Computed formation energy, Young's modulus and mean nearest-neighbour distance of selected crystals that contain zinc

Here we collect calculated formation energy, Young's modulus and mean nearest-neighbour distance for 9 crystals that contain zinc. The calculations used PET-OMat-S and were run in UPET 0.3.1.

| crystal | structure | formation energy (eV/atom) | Young's modulus (GPa) | mean nearest-neighbour distance (Å) |
|---|---|---|---|---|
| Zn2Fe3Ni5 | P4/mmm | -0.1172 | 191.73 | 2.5063 |
| ZnSnAsP | Cc | -0.1940 | 83.87 | 2.4621 |
| Mg2ZnAs2 | P-4m2 | -0.4048 | 86.31 | 2.6122 |
| Mg3ZnGe2Sn2N8 | P1 | -0.4068 | 186.95 | 1.9820 |
| Ac2ZnSn | Heusler | -0.4505 | 43.42 | 3.4762 |
| La2Zn3Ni2Pd2Ge3 | P-3m1 | -0.5164 | 102.49 | 2.6984 |
| Zn2CdHgSe4 | P3m1 | -0.5303 | 51.71 | 2.5430 |
| Zn2Cd2Te2SeS | Pm | -0.5315 | 48.89 | 2.5737 |
| Cs3K9Zn2Se8 | Cm | -1.0660 | 21.41 | 3.0035 |

Crystals with a higher Young's modulus mostly have a higher formation energy as well, though this is a tendency and not a strict rule. Mg3ZnGe2Sn2N8 and ZnSnAsP go against this trend. Mg3ZnGe2Sn2N8 has the higher Young's modulus of the two (186.95 GPa against 83.87 GPa), yet its formation energy (-0.4068 eV/atom) is lower than that of ZnSnAsP (-0.1940 eV/atom). The 3 crystals that contain selenium have a mean Young's modulus of 40.67 GPa, compared with 115.80 GPa for the others. Of all the crystals listed, Zn2Fe3Ni5 has the highest Young's modulus, at 191.73 GPa. The lowest value belongs to Cs3K9Zn2Se8, at 21.41 GPa.